The table lists change in volume per atom and distance to the site's neighbours for 9 point defects in crystals that contain ruthenium. All values were calculated with PET-OMat-S in UPET 0.3.1.

```
crystal    crystal structure                      defect  change in volume (%)  mean distance to neighbours (Å)
Ru2B3               P6_3/mmc  Fe-doped, cell of 40 atoms                  -1.0                            2.127
RuO2                    Pa-3                    12.5% Bi                   6.5                            2.287
RuP4                     P-1  Tc-doped, cell of 30 atoms                   0.3                            2.377
SrRuO3                  Imma                    16.7% Cl                  11.8                            2.392
RuS2                    Pa-3  As-doped, cell of 24 atoms                   1.4                            2.394
RuMo                 WC type  Fe-doped, cell of 36 atoms                  -0.5                            2.721
RuGe               CsCl type  Au-doped, cell of 32 atoms                   1.8                            2.735
Al5Cu3Ru2             P4/mmm  Zn-doped, cell of 40 atoms                   0.2                            2.793
AlRu               CsCl type  Pb-doped, cell of 32 atoms                   2.7                            2.820
```

Is change in volume per atom related to distance to the site's neighbours in this table? Not in any clear way. The distance to the site's neighbours of SrRuO3 with 16.7% Cl is 2.392 Å. For As-doped RuS2, it is 2.394 Å, nearly the same. But the change in volume per atom values are 11.8 % and 1.4 %.